**Calculated maximum atomic spin moment and surface energy for films with (100) faces**

The table lists maximum atomic spin moment and surface energy for 8 films with (100) faces. All values were calculated with PBEsol in VASP 6.6.1.

```
crystal         crystal structure   film  max. spin moment of an atom (μB)  surface energy (J/m²)
TaVN(100)                  P4/nmm  6.1 Å                             0.824                  3.281
CoIr2(100)                   Immm  5.3 Å                             1.691                  3.201
HfCoNiSi2(100)              I-4m2  5.5 Å                             0.277                  2.648
CeNi2B2C(100)              I4/mmm  5.4 Å                             0.747                  2.301
YMnSi(100)                 P4/nmm  7.7 Å                             2.254                  1.774
Mn2Ga5(100)                P4/mbm  8.7 Å                             2.820                  1.338
CrO2(100)                P4_2/mnm  4.4 Å                             2.031                  1.095
RbZrFeAs2(100)              I-4m2  4.2 Å                             2.693                  0.827
```

The surface energy ranges from 0.827 J/m² for RbZrFeAs2(100) to 3.281 J/m² for TaVN(100). Sort the rows by maximum atomic spin moment, and the surface energy mostly falls. Compare TaVN(100) with HfCoNiSi2(100). The maximum atomic spin moment is 0.824 μB for TaVN(100) and 0.277 μB for HfCoNiSi2(100). The surface energy is 3.281 J/m² and 2.648 J/m². So TaVN(100) has the larger maximum atomic spin moment and yet the higher surface energy. CoIr2(100) and CeNi2B2C(100) are another exception. CoIr2(100) has the larger maximum atomic spin moment, 1.691 μB against 0.747 μB. Yet its surface energy is higher, 3.201 J/m² against 2.301 J/m².